This table contains 8 crystals with the half-Heusler structure together with their minimum direct gap, effective hole mass and lattice parameter a, each calculated with MS2 as implemented in GPAW.

```
crystal  minimum direct gap (eV)  hole mass (mₑ)  a (Å)
TiNiSn                     1.291           0.874  5.876
TaFeSb                     1.579           0.918  5.880
TaAlPt                     0.577           0.204  6.010
TaGaPt                     1.018           0.254  5.990
HfPdGe                     1.506           0.453  6.066
NbFeSb                     1.420           0.926  5.891
TaTlPt                     1.089           0.570  6.227
VFeSb                      1.437           1.055  5.733
```

A larger effective hole mass is mostly accompanied by a smaller lattice parameter a in this table. Although the effective hole mass of NbFeSb (0.926 mₑ) is larger than that of TiNiSn (0.874 mₑ), the lattice parameter a of NbFeSb (5.891 Å) is larger than that of TiNiSn (5.876 Å). The mean lattice parameter a is 5.835 Å over the 3 entries that contain antimony and 6.034 Å over all other entries.